In this example, 8 crystals that contain selenium are compared. Their minimum direct gap and volume per atom were calculated with PBE, using VASP.

```
crystal,minimum direct gap (eV),volume per atom (Å³)
MgZn6Se7 (R3m),1.2,24.05
Cd4PbSe5 (Imm2),1.4,31.78
MgZnSeS (Pmm2),2.0,23.36
Zn6SeS5 (P3m1),1.5,20.74
Sr4Te3Se (Pm-3m),1.9,36.43
MgSe (P6_3mc),2.5,26.90
KVCu2Se4 (Ama2),0.9,25.72
NaSbSe2 (P2/c),0.7,28.11
```

- The largest volume per atom in the table is found for Sr4Te3Se (36.43 Å³), and the smallest volume per atom for Zn6SeS5 (20.74 Å³).
- If the volume per atom and the minimum direct gap of the crystals are compared, no clear pattern is found.
- For the 3 crystals that contain zinc, the volume per atom averages 22.72 Å³. The remaining crystals average 29.79 Å³.

Volumes calculated with PBE are usually slightly larger than measured ones, so the densities come out slightly too low.